Density of states near the Fermi level, net spin moment per atom and mean nearest-neighbour distance of films that contain nickel

We calculated density of states near the Fermi level, net spin moment per atom and mean nearest-neighbour distance for 9 films that contain nickel with PBEsol, running Quantum ESPRESSO. The values follow.

| crystal | crystal structure | film | DOS within 0.2 eV of the Fermi level (states/eV per atom) | net moment per atom (μB) | mean nearest-neighbour distance (Å) |
|---|---|---|---|---|---|
| NiPd(11-20) | R-3m | 4.0 Å | 1.842 | 0.6 | 2.46 |
| Ni3Cu2(110) | I4/mmm | 5.2 Å | 1.492 | 0.4 | 2.43 |
| Ti4V2Ni3(111) | – | 10 Å, V at the surface | 1.215 | 0.5 | 2.44 |
| MnFeNi2(100) | I-4m2 | 3.5 Å | 1.191 | 2.1 | 2.35 |
| Fe2Ni(110) | Cmme | 4.6 Å | 1.185 | 2.0 | 2.36 |
| MnNi3(111) | Cu3Au type | 4.0 Å | 1.165 | 1.4 | 2.42 |
| Fe2CoNi(100) | I-4m2 | 5.2 Å | 1.088 | 2.0 | 2.42 |
| Fe3Ni2(110) | – | 8 Å, Fe at the surface | 1.088 | 1.9 | 2.33 |
| FeCo2NiB2(110) | Fmm2 | 3.6 Å | 0.973 | 0.9 | 1.96 |

The highest density of states near the Fermi level is that of NiPd(11-20), at 1.842 states/eV per atom, and the lowest is that of FeCo2NiB2(110), at 0.973 states/eV per atom. A larger mean nearest-neighbour distance tends to go with a higher density of states near the Fermi level, though not without exceptions. The tendency fails for Fe2CoNi(100) and MnFeNi2(100): mean nearest-neighbour distance 2.42 Å against 2.35 Å, density of states near the Fermi level 1.088 states/eV per atom against 1.191 states/eV per atom. The crystal with the larger mean nearest-neighbour distance, Fe2CoNi(100), has the lower density of states near the Fermi level. Split by whether they contain iron, the crystals give mean densities of states near the Fermi level of 1.105 states/eV per atom for the 5 that do and 1.429 states/eV per atom for the others.